Band gaps for crystals of space group R3

I calculated the band gaps for 6 crystals of space group R3 with RPBE, using SIESTA, and list the results below. Structural relaxation was done separately, with LDA, before these runs. The mean atomic mass needs no calculation. I derived it from the formula of each crystal.

| crystal | mean atomic mass (u) | band gap (eV) |
|---|---|---|
| ScAl2GaO6 | 26.46 | 4.89 |
| ScAlGaInO6 | 35.25 | 3.57 |
| ScGaIn2O6 | 44.03 | 2.79 |
| AlIn3O6 | 46.74 | 2.05 |
| MgTiBi2O6 | 58.61 | 2.68 |
| SnPbBi2O6 | 83.99 | 2.17 |

I see a general tendency for the mean atomic mass to decrease as the band gap increases. The tendency does not hold for MgTiBi2O6 and AlIn3O6. Although MgTiBi2O6 has the larger band gap, 2.68 eV compared with 2.05 eV, its mean atomic mass of 58.61 u is higher than the 46.74 u of AlIn3O6.